**The densities of states near the Fermi level of crystals of space group P6/mmm from calculation**

The table lists the densities of states near the Fermi level of 19 crystals of space group P6/mmm, calculated with LDA in FLEUR. Geometries come from a separate, earlier relaxation with PBEsol. The column of mean atomic mass is fixed by the composition and does not depend on the calculations.

```
crystal  mean atomic mass (u)  DOS within 0.2 eV of the Fermi level (states/eV per atom)
HfC2                       68                                                      0.280
CrB2                       25                                                      0.878
LuNi5                      78                                                      1.281
LiCu2                      45                                                      0.280
TaB2                       68                                                      0.318
CaCu5                      60                                                      0.433
InAg                      111                                                      0.357
TiP2                       37                                                      0.780
LaHg2                     180                                                      0.702
NiSn                       89                                                      0.626
YP2                        50                                                      0.396
FeB2                       26                                                      0.710
LiAg2                      74                                                      0.283
AlB2                       16                                                      0.125
LiAu2                     134                                                      0.257
ScNi5                      56                                                      1.234
LaCu2                      89                                                      0.617
YCu5                       68                                                      0.520
LaCo5                      72                                                      1.731
```

Knowing the mean atomic mass of a crystal in this set says little about its density of states near the Fermi level. Replacing one element by its heavier group neighbours does not shift the density of states near the Fermi level steadily either way: LiCu2 0.280 states/eV per atom, LiAg2 0.283 states/eV per atom, LiAu2 0.257 states/eV per atom.